## Computed densities of crystals that contain lanthanum

Calculations with PET-MAD-S 1.6 in UPET gave densities for 17 crystals that contain lanthanum. The table collects the results. No calculation enters the mean atomic mass. It is fixed by the composition.

| crystal | structure | mean atomic mass (u) | density (g/cm³) |
|---|---|---|---|
| LaScF6 | P-3m1 | 37 | 4.2 |
| KLaNb2O6 | P4/mmm | 46 | 5.8 |
| LaNb2AgO7 | I-4m2 | 50 | 5.6 |
| LaAlS3 | R-3c | 52 | 4.2 |
| LaAlSi2 | P-3m1 | 56 | 4.2 |
| LaScInN3 | I4mm | 57 | 6.5 |
| NaLaZn3CdP4 | Pm | 59 | 4.8 |
| LiLaGa3 | I-4m2 | 71 | 6.0 |
| Li2La2Ge3 | Cmcm | 73 | 5.5 |
| LaBi2ClO4 | P4/mmm | 82 | 7.6 |
| La3Sc3Tl2C2 | P-4m2 | 98 | 6.9 |
| Cs2LaYZn2Te6 | C2/m | 116 | 5.1 |
| La3Ag4Sn4 | Immm | 120 | 7.9 |
| La2CdPd2 | P4/mbm | 121 | 8.1 |
| LaTe | CsCl type | 133 | 7.2 |
| La2BiSb3 | Aem2 | 142 | 7.5 |
| La2Au3Sb | Pmm2 | 165 | 10.7 |

Compare LaBi2ClO4 and La2BiSb3. Their density is almost equal: 7.6 g/cm³ and 7.5 g/cm³. Their mean atomic mass is not: 82 u and 142 u. The table shows a tendency. As the density grows, the mean atomic mass mostly grows as well.

The tendency fails for LaScInN3 and Cs2LaYZn2Te6. The density is 6.5 g/cm³ for LaScInN3 and 5.1 g/cm³ for Cs2LaYZn2Te6. The mean atomic mass is 57 u for LaScInN3 and 116 u for Cs2LaYZn2Te6, so that of LaScInN3 is lower. Cs2LaYZn2Te6 is less dense than LaScInN3 despite its heavier atoms. The reason is the volume per atom. It is 37.991 Å³ for Cs2LaYZn2Te6 and 14.471 Å³ for LaScInN3. Density equals the mean atomic mass divided by this volume.